The table below contains 14 crystals that contain platinum. For each of them it gives the elastic constant C44, elastic constant C33 and volume per atom, which were calculated with PBEsol using VASP 6.6.1.

```
crystal	structure	C44 (GPa)	C33 (GPa)	volume per atom (Å³)
Pt3Re	I4/mmm	195.87	483.81	14.728
NiPt2Re	P4/mmm	114.92	445.37	13.767
CoNi3Pt2Si6	P4mm	118.99	419.61	12.398
AlPt5P	P4/mmm	76.55	386.60	14.766
Al4CoPtRu2	P4/mmm	117.27	360.18	12.967
CuPt2W	P4/mmm	146.49	335.67	14.173
PdPt	P4/mmm	89.02	306.95	14.721
CdPt	WC type	52.84	284.61	16.776
Ga2FePt	P4/mmm	72.45	260.68	13.004
Al3PtRhIr	P4mm	106.82	253.36	13.653
PdPtSi	P-62m	103.08	239.69	14.190
Zr3Al3Cu2Pt	P-62m	103.08	218.22	16.646
SrPt2O6	P-31m	36.71	93.08	13.976
K2PtCl4	P4/mmm	7.37	23.90	28.522
```

In most cases, a crystal whose elastic constant C44 is higher also has an elastic constant C33 that is higher, although there are exceptions. Compare Al3PtRhIr with AlPt5P. Although Al3PtRhIr has the higher elastic constant C44 (106.82 GPa, against 76.55 GPa for AlPt5P), its elastic constant C33 of 253.36 GPa is lower than the 386.60 GPa of AlPt5P. A further exception is Zr3Al3Cu2Pt compared with CdPt: Zr3Al3Cu2Pt has the higher elastic constant C44 (103.08 GPa against 52.84 GPa), yet its elastic constant C33 of 218.22 GPa is lower than the 284.61 GPa found for CdPt.